# Crystals of three elements: elastic constant C12, transverse speed of sound and volume per atom

Below are elastic constant C12, transverse speed of sound and volume per atom of 8 crystals of three elements. None of the values is measured. They were computed in SevenNet with SevenNet-l3i5. Mean atomic mass is derived from the formula. It is not an output of the calculations.

| crystal | structure | C12 (GPa) | transverse speed of sound (km/s) | mean atomic mass (u) | volume per atom (Å³) |
|---|---|---|---|---|---|
| InTlP2 | R3m | 26.87 | 2.2 | 95.3 | 27.163 |
| Zn3Te2S | I-4m2 | 26.34 | 2.1 | 80.6 | 26.303 |
| Ni3CuSn2 | P6/mmm | 109.37 | 2.1 | 79.5 | 16.497 |
| PbGeO3 | R3c | 103.04 | 2.6 | 65.6 | 11.827 |
| SrMgGe | half-Heusler | 22.82 | 2.0 | 61.5 | 29.446 |
| Ti2MnCo | P4/mmm | 169.31 | 2.8 | 52.4 | 13.169 |
| Nb3Al3N8 | P-6 | 117.47 | 2.9 | 33.7 | 14.366 |
| Al6AsN5 | P31m | 122.43 | 4.8 | 25.6 | 12.177 |

The trend is positive. A higher transverse speed of sound usually comes with a higher elastic constant C12. Compare InTlP2 with Ni3CuSn2. The transverse speed of sound of InTlP2 is higher, at 2.2 km/s against 2.1 km/s. The elastic constant C12 of InTlP2 is lower, at 26.87 GPa against 109.37 GPa. This breaks the trend. No crystal here exceeds Al6AsN5 in transverse speed of sound, at 4.8 km/s. None falls below SrMgGe, at 2.0 km/s.